Calculated shear modulus and Debye temperature of crystals of space group R-3m

The shear modulus and Debye temperature reported here for 12 crystals of space group R-3m are calculated values. They were obtained with SevenNet, using SevenNet-0. The mean atomic mass is given for reference and is derived from the chemical formula alone.

| crystal | mean atomic mass (u) | shear modulus (GPa) | elastic Debye temperature (K) |
|---|---|---|---|
| KBiO2 | 70.0 | 31.01 | 277.07 |
| HfSnS4 | 70.9 | 19.32 | 226.90 |
| ZrTaCN | 74.5 | 98.40 | 450.04 |
| DyScTe2 | 115.7 | 21.22 | 192.89 |
| Cr3FeCo2O8 | 32.7 | 44.50 | 453.12 |
| Al4Ni3Ag | 49.0 | 37.41 | 352.91 |
| CaZr4O8 | 41.0 | 28.30 | 339.04 |
| Ni5Cu3 | 60.5 | 62.96 | 395.21 |
| Eu2SeO | 99.7 | 21.15 | 200.73 |
| CoW | 121.4 | 55.88 | 274.03 |
| Ni4N | 49.8 | 54.46 | 401.11 |
| Fe2CoNi | 57.3 | 50.46 | 365.49 |

- The Debye temperatures and shear moduli in the table are broadly correlated: crystals with a higher Debye temperature mostly show a higher shear modulus.
- One deviation from the trend is found when Cr3FeCo2O8 is compared with Ni5Cu3: with a higher Debye temperature (453.12 K against 395.21 K), Cr3FeCo2O8 nevertheless has a shear modulus that is lower (44.50 GPa against 62.96 GPa).
- Al4Ni3Ag and CoW constitute a further exception. The Debye temperature of Al4Ni3Ag (352.91 K) is higher than that of CoW (274.03 K), but its shear modulus (37.41 GPa) is lower than that of CoW (55.88 GPa).
- The Debye temperature ranges from 192.89 K for DyScTe2 to 453.12 K for Cr3FeCo2O8.
- A similar Debye temperature does not imply a similar shear modulus, as the comparison of ZrTaCN (450.04 K, 98.40 GPa) with Cr3FeCo2O8 (453.12 K, 44.50 GPa) shows.